The following table contains calculated minimum optical phonon frequency, maximum zone-centre phonon frequency without LO shift and bulk modulus for 8 crystals that contain platinum. All calculations used PBE and were run in GPAW 26.7.0.

| crystal | structure | min. optical phonon at Γ (cm⁻¹) | max. phonon at Γ, no LO shift (cm⁻¹) | bulk modulus (GPa) |
|---|---|---|---|---|
| Hg2Pt | antifluorite | 80.32 | 103.82 | 80 |
| PtSn2 | fluorite | 121.48 | 134.74 | 92 |
| Y2Pt2SbAs | R3m | 54.84 | 196.77 | 100 |
| Cu2PdPt | C2/m | 105.71 | 232.74 | 173 |
| HfPtSi | half-Heusler | 177.66 | 252.26 | 161 |
| Al6CuPt2 | P-3m1 | 67.17 | 289.57 | 114 |
| Ti3Pt3SiGe2 | P3m1 | 69.04 | 310.37 | 156 |
| V6PtSi | Pm-3 | 115.12 | 318.36 | 210 |

In most cases, a crystal whose bulk modulus is higher also has a maximum zone-centre phonon frequency without LO shift that is higher. Cu2PdPt and Al6CuPt2 depart from this trend: Cu2PdPt has the higher bulk modulus (173 GPa against 114 GPa), yet its maximum zone-centre phonon frequency without LO shift is lower (232.74 cm⁻¹ against 289.57 cm⁻¹). The maximum zone-centre phonon frequency without LO shift ranges from 103.82 cm⁻¹ for Hg2Pt to 318.36 cm⁻¹ for V6PtSi.